Density and volume per atom of crystals that contain sulfur

Below are density and volume per atom of 18 crystals that contain sulfur. None of the values is measured. They were computed in the unnamed code with r2SCAN+D3(BJ). Mean atomic mass comes from the chemical formula, not from the calculations.

```
crystal           density (g/cm³)  volume per atom (Å³)  mean atomic mass (u)
H4CSN2 (P-42_1m)            1.284                  12.3                   9.5
H3C4S3N (P2_1/c)            1.817                  13.4                  14.7
ScSiS3 (P-31m)              2.650                  21.2                  33.8
K2SeS2 (Cmc2_1)             2.723                  27.0                  44.3
K4Se3S3 (P1)                2.854                  28.5                  48.9
ZrTiS4 (C2/m)               3.534                  20.9                  44.6
MgZn3S4 (P3m1)              3.616                  20.0                  43.6
Ti3ReS8 (Pmm2)              4.353                  18.6                  48.9
Sb2S3 (C2/m)                4.420                  25.5                  67.9
NbMoS4 (C2/m)               4.700                  18.7                  52.8
Sn2SeS3 (Cm)                4.782                  23.9                  68.8
ZrHfS4 (C2/m)               4.886                  22.5                  66.3
TaNbW2S8 (Cm)               6.646                  18.7                  74.8
Ta2WMoS8 (Cm)               6.652                  18.7                  74.8
W2MoS6 (P3m1)               6.750                  17.9                  72.9
BiAsTe2S (R3m)              6.785                  28.0                 114.2
Bi3Te2S (P-3m1)             7.855                  32.2                 152.4
WSeS (C2/m)                 8.444                  19.3                  98.3
```

The trend is positive. A higher density usually comes with a higher mean atomic mass. Compare MgZn3S4 with K4Se3S3. The density of MgZn3S4 is higher, at 3.616 g/cm³ against 2.854 g/cm³. The mean atomic mass of MgZn3S4 is lower, at 43.6 u against 48.9 u. This breaks the trend. K4Se3S3 is less dense than MgZn3S4. This holds despite its heavier atoms. The volume per atom of K4Se3S3 is 28.5 Å³. For MgZn3S4 it is 20.0 Å³. Since density is mean atomic mass divided by volume per atom, this explains the result.